The following table gives the elastic constant C44, density and Debye temperature of 10 crystals with the rock-salt structure that contain nitrogen. The values are results of PET-OMat-S calculations carried out in UPET.

| crystal | C44 (GPa) | density (g/cm³) | elastic Debye temperature (K) |
|---|---|---|---|
| HoN | 124.7 | 10.26 | 473.4 |
| TiN | 133.0 | 5.34 | 834.5 |
| InN | 116.9 | 8.17 | 466.5 |
| TmN | 133.6 | 10.90 | 481.5 |
| VN | 113.9 | 6.14 | 789.1 |
| ScN | 163.0 | 4.25 | 869.1 |
| LuN | 133.4 | 11.68 | 469.0 |
| YN | 122.4 | 5.80 | 606.2 |
| HfN | 103.2 | 13.72 | 458.8 |
| ZrN | 101.2 | 7.20 | 610.5 |

The highest density belongs to HfN (13.72 g/cm³) and the lowest to ScN (4.25 g/cm³). Sorting the table by density shows the Debye temperature decreasing for the most part. An exception is TmN: its density is higher than that of InN (10.90 g/cm³ against 8.17 g/cm³), yet its Debye temperature is higher (481.5 K against 466.5 K).